## Calculated elastic constant C12 and formation energy of crystals with the rock-salt structure

For each of 14 crystals with the rock-salt structure, the table shows the elastic constant C12 and formation energy. These are calculated values (LDA, GPAW 26.7.0).

| crystal | C12 (GPa) | formation energy (eV/atom) |
|---|---|---|
| CeTe | 0.83 | −1.3098 |
| GeSe | 6.74 | −0.2480 |
| GeS | 8.65 | −0.3700 |
| PbSe | 11.84 | −0.5251 |
| SnS | 15.06 | −0.5308 |
| PbS | 16.00 | −0.6171 |
| ScSb | 24.21 | −1.0322 |
| ScAs | 33.16 | −1.4659 |
| ZrSi | 37.06 | −0.7592 |
| TiC | 129.95 | −0.9207 |
| TiN | 135.78 | −2.1464 |
| VC | 147.96 | −0.5195 |
| TaN | 150.28 | −1.2951 |
| GaN | 179.61 | −0.3616 |

The range of elastic constant C12 runs from 0.83 GPa for CeTe up to 179.61 GPa for GaN. The elastic constant C12 does not follow the formation energy in any clear way. Along GeS 8.65 GPa, SnS 15.06 GPa, PbS 16.00 GPa, where only one element changes down its group, the elastic constant C12 climbs step by step.